We calculated the density and mean nearest-neighbour distance for 12 crystals of space group Cmc2_1 that contain oxygen, using MACE-MPA-0+D3(BJ) in MACE 0.3.16, and collected the results in the table that follows. The mean atomic mass column is different from the others, since it comes straight from the formula rather than from any calculation.

| crystal | density (g/cm³) | mean atomic mass (u) | mean nearest-neighbour distance (Å) |
|---|---|---|---|
| TaBiO4 | 9.02 | 75.65 | 2.03 |
| GeSb2O5 | 5.69 | 49.52 | 1.90 |
| Zn2CdO3 | 6.00 | 48.53 | 2.02 |
| TaAlO4 | 6.28 | 45.32 | 1.85 |
| Zn3SO2 | 5.14 | 43.37 | 2.04 |
| Y3GaO6 | 5.35 | 43.24 | 2.04 |
| MgZn2O3 | 4.68 | 33.84 | 1.98 |
| Li2SnO3 | 4.19 | 30.10 | 1.94 |
| Ti2N2O | 2.90 | 27.95 | 1.86 |
| Al4CO4 | 2.75 | 20.44 | 1.80 |
| Al2O3 | 2.52 | 20.39 | 1.73 |
| H2O | 1.04 | 6.00 | 1.01 |

TaBiO4 comes out with the highest density in the table, 9.02 g/cm³, while H2O has the lowest, 1.04 g/cm³. Looking across the table, a higher mean atomic mass tends to come with a higher density.

Compare GeSb2O5 with TaAlO4. The mean atomic mass is higher for GeSb2O5 (49.52 u against 45.32 u), but the density of GeSb2O5 is lower (5.69 g/cm³ against 6.28 g/cm³). The volume per atom explains it: 14.5 Å³ for GeSb2O5 against 12.0 Å³ for TaAlO4. That outweighs the heavier atoms of GeSb2O5, so GeSb2O5 ends up less dense.